### Crystals of space group P4/mmm, calculated Poisson's ratio and elastic constant C11

For 17 crystals of space group P4/mmm, the Poisson's ratio and elastic constant C11 given below were calculated with PBEsol, using VASP.

```
crystal,Poisson's ratio,C11 (GPa)
TiMoCN,0.290,478.1
ZnNi,0.315,262.6
TiIn,0.261,189.7
Cu2AgN,0.362,267.5
FeNi,0.285,384.9
CaMg2AsN,0.179,168.1
NaPb,0.276,58.0
PdMoSi2,0.415,260.4
Al2SbP,0.377,108.3
Cd3BN3,0.378,204.4
HgCdTe2,0.329,87.7
CaMg2BiN,0.194,125.1
Ba2ScTaO6,0.240,334.8
TaAlPb2O6,0.258,362.6
RbZn4As3,0.277,92.2
NiRu2Si2Ge,0.338,370.4
HgCdSe2,0.334,105.5
```

The Poisson's ratio ranges from 0.179 for CaMg2AsN to 0.415 for PdMoSi2. Among the crystals listed, the elastic constant C11 gives no clear indication of the Poisson's ratio. For the 3 crystals that contain cadmium, the Poisson's ratio averages 0.347. The remaining crystals average 0.290. ZnNi and PdMoSi2 have nearly the same elastic constant C11 (262.6 GPa and 260.4 GPa) but clearly different values of Poisson's ratio (0.315 and 0.415).